Maximum shift of a host atom, defect formation energy and outward shift of the neighbours of point defects in crystals that contain aluminium

We calculated the maximum shift of a host atom, defect formation energy and outward shift of the neighbours of 10 point defects in crystals that contain aluminium with SevenNet-l3i5, using SevenNet, and collect the values below.

```
crystal,crystal structure,defect,max. shift of a host atom (Å),defect formation energy (eV),mean outward shift of neighbours (Å)
Al2InP3,Pmm2,"P vacancy (site 4 of 4), cell of 23 atoms",0.2,4.172,0.181
EuAl2,cubic Laves,"Al-on-Eu antisite, cell of 24 atoms",0.1,0.369,-0.028
Al2SbAs,P-4m2,"As vacancy, cell of 31 atoms",0.5,3.098,-0.507
AlGa6SbAs6,Cm,"Al-on-Ga antisite (site 1 of 6), cell of 28 atoms",0.0,-0.238,-0.001
CaAl2,cubic Laves,"Al-on-Ca antisite, cell of 24 atoms",0.1,0.601,-0.025
Al3Ga2As5,R3m,"Al-on-Ga antisite (site 1 of 2), cell of 30 atoms",0.0,-0.310,-0.007
AlGa2As2P,Pm,"As-on-Ga antisite (site 3 of 4), cell of 24 atoms",0.1,1.299,0.062
Al2CoRu,P4/mmm,"Al-on-Co antisite, cell of 32 atoms",0.1,0.940,0.100
AlGa4As5,R3m,"Ga-on-Al antisite, cell of 40 atoms",0.0,0.308,0.009
AlRe2,I4/mmm,"Re vacancy, cell of 26 atoms",0.2,1.537,-0.014
```

The table shows a tendency for the maximum shift of a host atom to rise along with the defect formation energy. Compare the P vacancy in Al2InP3 and the As vacancy in Al2SbAs: the defect formation energy is 4.172 eV for the P vacancy in Al2InP3 and 3.098 eV for the As vacancy in Al2SbAs, while the maximum shift of a host atom is 0.2 Å and 0.5 Å. Against the tendency, the maximum shift of a host atom of the P vacancy in Al2InP3 is smaller.